Calculated values of defect formation energy and density of states near the Fermi level are reported here for 8 point defects in crystals that contain cadmium. All calculations used r2SCAN as implemented in GPAW 26.7.0.

| crystal | crystal structure | defect | defect formation energy (eV) | DOS within 0.4 eV of the Fermi level (states/eV per atom) |
|---|---|---|---|---|
| Ti2Cd | I4/mmm | Ti vacancy, cell of 26 atoms | 2.8 | 0.795 |
| CdSnAs2 | R-3m | Cd interstitial, cell of 29 atoms | 0.7 | 0.403 |
| Li2CdAu | Heusler | Au-on-Li antisite, cell of 32 atoms | 0.1 | 0.267 |
| CdSnB4 | Pmmm | Sn-on-Cd antisite, cell of 24 atoms | 0.6 | 0.260 |
| Zn5Cd | P-6m2 | Cd vacancy, cell of 23 atoms | −0.2 | 0.255 |
| Na2CdPb | F-43m | Cd-on-Pb antisite, cell of 32 atoms | 0.4 | 0.173 |
| SrCd2Sb2 | P-3m1 | Cd-on-Sb antisite, cell of 30 atoms | 2.3 | 0.160 |
| CdSnTeSe | R3m | Te vacancy, cell of 27 atoms | 1.8 | 0.139 |

Of all entries, the Ti vacancy in Ti2Cd shows the highest defect formation energy (2.8 eV) and the Cd vacancy in Zn5Cd the lowest (−0.2 eV). Within this set, density of states near the Fermi level does not follow defect formation energy in any clear way. Defect energies are for neutral defects, with atoms exchanged against the pure elements.